A look at substitution energy and distance to the site's neighbours in tin-doped crystals that contain nitrogen

Here are 11 tin-doped crystals that contain nitrogen, each with its substitution energy and distance to the site's neighbours. The numbers come from calculations with PET-OMat-S, run in UPET 0.3.1.

| crystal | crystal structure | defect | substitution energy (eV) | mean distance to neighbours (Å) |
|---|---|---|---|---|
| Zn2PN3 | Cmc2_1 | Sn-doped, cell of 36 atoms | 3.9 | 2.0278 |
| YScInN3 | P3m1 | Sn-doped, cell of 24 atoms | 5.0 | 2.3309 |
| HfMoCN | P3m1 | Sn-doped, cell of 36 atoms | 3.9 | 2.4604 |
| ScAlN2 | P-3m1 | Sn-doped, cell of 48 atoms | 5.3 | 2.2100 |
| Li2PNO2 | Cmc2_1 | Sn-doped, cell of 36 atoms | 5.5 | 1.9927 |
| ScAl3In2N6 | P3m1 | Sn-doped, cell of 36 atoms | 0.0 | 2.0572 |
| AlIn2N3 | P3m1 | Sn-doped, cell of 36 atoms | 2.9 | 2.2101 |
| Y3InN4 | I4/mmm | Sn-doped, cell of 32 atoms | 0.4 | 2.3995 |
| Sc5InN6 | P2/m | Sn-doped, cell of 24 atoms | 5.2 | 2.2688 |
| GaAl3N4 | P-42m | Sn-doped, −3% biaxial strain in the (001) plane, cell of 32 atoms | 2.4 | 2.0387 |
| Al2GaN3 | P3m1 | Sn-doped, cell of 24 atoms | 2.5 | 2.0567 |

For this set of crystals, the distance to the site's neighbours does not track the substitution energy.

The defects carry no charge. Their energies refer to atoms exchanged with the pure elements.